## Results for crystals of space group Pmmm: lattice parameter b and density

This entry records the lattice parameter b and density of 10 crystals of space group Pmmm. The values came from PET-OMat-S+D3(BJ) calculations run in UPET.

```
crystal       b (Å)  density (g/cm³)
Mg3ZnO4       4.232              4.4
BaSrTiSnO6    5.703              6.1
Rb2GeSnIBr5   5.847              4.0
Ca6As2Br3Cl3  5.851              3.1
BaSrZrHfO6    5.890              6.8
Rb2SrSnIBr5   6.149              3.6
KAgBr2        6.263              4.4
Sc6AlInN8     6.287              4.9
SiGeSn2O8     6.447              6.0
ZrTi3O8       6.611              4.5
```

At the top of the range for density stood BaSrZrHfO6 with 6.8 g/cm³, and at the bottom stood Ca6As2Br3Cl3 with 3.1 g/cm³. Across these crystals, the lattice parameter b showed no clear dependence on the density. Mean density: 3.8 g/cm³ for the 4 crystals that contain bromine, 5.5 g/cm³ for the others.

Calculations like these do not tell whether a crystal can be made. Some of the crystals listed exist only on paper.